For 8 crystals that contain silicon I calculated the minimum direct gaps with PBEsol, using GPAW. The results are in the table. The geometries come from an earlier relaxation with PBE. Unlike the other columns, the mean atomic mass follows directly from the formula.

```
crystal,structure,mean atomic mass (u),minimum direct gap (eV)
SiGeO4,P-3m1,27.45,3.58
Si2SnO6,C2,30.10,3.36
ZrSiN2O,Cc,32.66,3.27
SiSn2PbO8,C2,50.06,1.04
SiGeSn2O8,R3m,38.84,2.18
CrSi2,P6_422,36.06,0.49
YInSi2O7,C2,33.81,3.40
SiSn,zinc blende,73.40,0.36
```

The minimum direct gap ranges from 0.36 eV for SiSn to 3.58 eV for SiGeO4. Sorting by minimum direct gap roughly reverses the order by mean atomic mass, since larger minimum direct gaps tend to come with lower mean atomic masses. SiSn2PbO8 and CrSi2 go against this. SiSn2PbO8 has the larger minimum direct gap of the two, 1.04 eV compared with 0.49 eV, but its mean atomic mass, 50.06 u, is higher than the 36.06 u of CrSi2.

These calculations do not tell me whether all of these crystals can be made. Some of them exist only on paper.